**Defect formation energy, maximum shift of a host atom and density of states near the Fermi level for a set of point defects in crystals that contain platinum**

The values in the table come from r2SCAN calculations in VASP and give the defect formation energy, maximum shift of a host atom and density of states near the Fermi level of 6 point defects in crystals that contain platinum.

```
crystal    crystal structure                                             defect  defect formation energy (eV)  max. shift of a host atom (Å)  DOS within 0.4 eV of the Fermi level (states/eV per atom)
BaPtSb                 P-6m2                  Sb interstitial, cell of 25 atoms                         1.498                           2.65                                                      0.386
LiMg2Pt              Heusler                       Mg vacancy, cell of 31 atoms                         1.265                           0.95                                                      0.332
Al3NiCuPt               P4mm                Al-on-Cu antisite, cell of 24 atoms                         1.173                           0.23                                                      0.291
Al6CuPt               P4/mmm  Cu-on-Al antisite (site 1 of 3), cell of 32 atoms                         0.136                           0.06                                                      0.353
NaPt3B                P6/mmm                   B interstitial, cell of 31 atoms                        -0.090                           0.09                                                      0.241
Pt2Mo                   Immm                Pt-on-Mo antisite, cell of 27 atoms                        -0.109                           0.07                                                      0.653
```

Across the table, the density of states near the Fermi level gives no clear indication of the maximum shift of a host atom. The Pt-on-Mo antisite in Pt2Mo has the highest density of states near the Fermi level in the table, 0.653 states/eV per atom, and the B interstitial in NaPt3B has the lowest, 0.241 states/eV per atom. All defects here carry no charge. Their energies assume exchange of atoms with the pure elements.